# Crystals of three elements: minimum direct gap, density and volume per atom

The table lists the minimum direct gap, density and volume per atom of 7 crystals of three elements, calculated with PBEsol in GPAW 26.7.0.

```
crystal             minimum direct gap (eV)  density (g/cm³)  volume per atom (Å³)
HfTi3O8 (Pmmm)                         1.87              5.7                 10.95
Sr4Te3Se (Pm-3m)                       1.68              4.9                 34.67
Si2CN4 (Aea2)                          4.31              2.2                 13.43
KLiTe (P4/nmm)                         2.48              3.3                 29.05
Cd4TeSe3 (Pmm2)                        0.34              5.8                 29.38
MgZrO3 (Amm2)                          2.50              3.9                 14.04
RbZnBr3 (P6_3/mmc)                     3.11              4.4                 29.46
```

For Si2CN4 the minimum direct gap is 4.31 eV, the largest minimum direct gap listed. For Cd4TeSe3 it is 0.34 eV, the smallest minimum direct gap listed. Where the density is higher, the minimum direct gap is usually smaller. One case against the trend: for RbZnBr3 the density is 4.4 g/cm³ and the minimum direct gap is 3.11 eV, for KLiTe the density is 3.3 g/cm³ and the minimum direct gap is 2.48 eV. The higher density here comes with the larger minimum direct gap.